This table covers 9 crystals of two elements. For each crystal it gives the entropy at 298 K, elastic constant C12 and maximum zone-centre phonon frequency without LO shift. The values come from calculations with PET-OMAD-S in UPET.

```
crystal,structure,entropy at 298 K (J/(K·mol of atoms)),C12 (GPa),"max. phonon at Γ, no LO shift (cm⁻¹)"
AlN,rock salt,10.42,158.5,451.7
GeC,zinc blende,14.63,111.1,656.4
PdGe2,fluorite,38.99,98.1,168.1
HfC,rock salt,20.80,84.0,400.6
In2Pt,antifluorite,43.25,82.1,137.3
TiGa,P4/mmm,29.79,71.6,262.1
Si2Ge,P3m1,24.16,49.5,480.4
LaAl2,cubic Laves,35.03,31.2,305.6
CaCd,CsCl type,44.30,29.1,150.7
```

The maximum zone-centre phonon frequency without LO shift ranges from 137.3 cm⁻¹ for In2Pt to 656.4 cm⁻¹ for GeC. Crystals with a higher entropy at 298 K mostly have a lower maximum zone-centre phonon frequency without LO shift. The tendency does not hold for GeC and AlN. The entropy at 298 K of GeC is 14.63 J/(K·mol of atoms), that of AlN is 10.42 J/(K·mol of atoms). The maximum zone-centre phonon frequency without LO shift of GeC is 656.4 cm⁻¹, that of AlN is 451.7 cm⁻¹, so it is higher for GeC. Take the 3 crystals that contain germanium. Their maximum zone-centre phonon frequencies without LO shift average 435.0 cm⁻¹. The remaining crystals average 284.7 cm⁻¹.